Work function and density of states near the Fermi level of sheets that contain tantalum

The work function and density of states near the Fermi level shown below for 11 sheets that contain tantalum were calculated with rev-vdW-DF2, with every run done in CP2K. The crystal structures used here had been relaxed beforehand with PBE+D3(BJ).

```
crystal	form	work function (eV)	DOS within 0.2 eV of the Fermi level (states/eV per atom)
TaSe2	4 layers	5.60	0.777
TaS2	turned 180°, S over Ta	6.13	0.752
TaSeS	single layer	5.02	0.484
TaWSeS3	2 layers	5.98	0.479
TaMoS4	single layer	6.16	0.464
ZrHfTaSe6	single layer	5.09	0.400
ZrHf2TaSe8	2 layers	5.23	0.295
Ta2NiSe5	2 layers	5.08	0.207
TaNbPdS6	2 layers	5.74	0.163
Ta2PdS6	single layer	5.68	0.154
HfTaSn2S8	2 layers	6.07	0.148
```

Set against the density of states near the Fermi level, the work function of these crystals shows no evident trend. At the two ends of the density of states near the Fermi level range stand TaSe2, at the top with 0.777 states/eV per atom, and HfTaSn2S8, at the bottom with 0.148 states/eV per atom.